For 16 crystals that contain cobalt, we calculated mean nearest-neighbour distance, density and formation energy with r2SCAN as implemented in VASP 6.6.1, and the results are collected below. The mean atomic mass in the table is not a calculated result: it follows directly from the chemical formula.

```
crystal       structure  mean nearest-neighbour distance (Å)  density (g/cm³)  mean atomic mass (u)  formation energy (eV/atom)
TiCoO3              R-3                                 1.91              5.0                 30.96                       -2.52
CaCo2O4          spinel                                 1.97              4.9                 31.71                       -1.84
MgCo3O4            Amm2                                 1.94              4.5                 33.14                       -1.55
Al3Co          P6_3/mmc                                 2.41              4.2                 34.97                       -0.39
Al6CoCu           P-6m2                                 2.43              4.1                 35.55                       -0.14
Co2NiSi6         I4/mmm                                 2.29              5.1                 38.34                       -0.43
AlCo3C            Pm-3m                                 2.00              7.1                 43.16                       -0.12
Co2Ni2PtSi10        R3m                                 2.30              5.9                 47.41                       -0.41
Co3IrSi8           Cmmm                                 2.31              6.2                 49.47                       -0.43
CoNi5Ir2Si8          Pm                                 2.29              8.0                 60.09                       -0.54
Co2SiGe3          Pn-3m                                 2.39              7.2                 60.64                       -0.10
TiNbCo4            R-3m                                 2.44              8.6                 62.75                       -0.08
Nb2Co3Ni       P6_3/mmc                                 2.49              9.4                 70.22                       -0.04
Al6CoAg4Pt       P4/mmm                                 2.67              7.8                 70.62                       -0.26
NbCo2Ag           Pm-3m                                 2.55              9.6                 79.66                        0.25
Cs3CoBr5         I4/mcm                                 2.96              4.0                 95.24                       -1.74
```

Looking at the mean nearest-neighbour distance, Cs3CoBr5 sits at the top with 2.96 Å, while TiCoO3 is at the bottom with 1.91 Å. If you compare crystals two at a time, the one with the larger mean nearest-neighbour distance mostly also has the higher mean atomic mass. The tendency does not hold for Al6CoCu compared with CoNi5Ir2Si8. Although the mean nearest-neighbour distance of Al6CoCu is larger, at 2.43 Å against 2.29 Å, its mean atomic mass of 35.55 u is lower than the 60.09 u of CoNi5Ir2Si8. The mean nearest-neighbour distance hardly separates Al6CoCu (2.43 Å) from TiNbCo4 (2.44 Å), while the mean atomic mass does: 35.55 u for Al6CoCu, 62.75 u for TiNbCo4.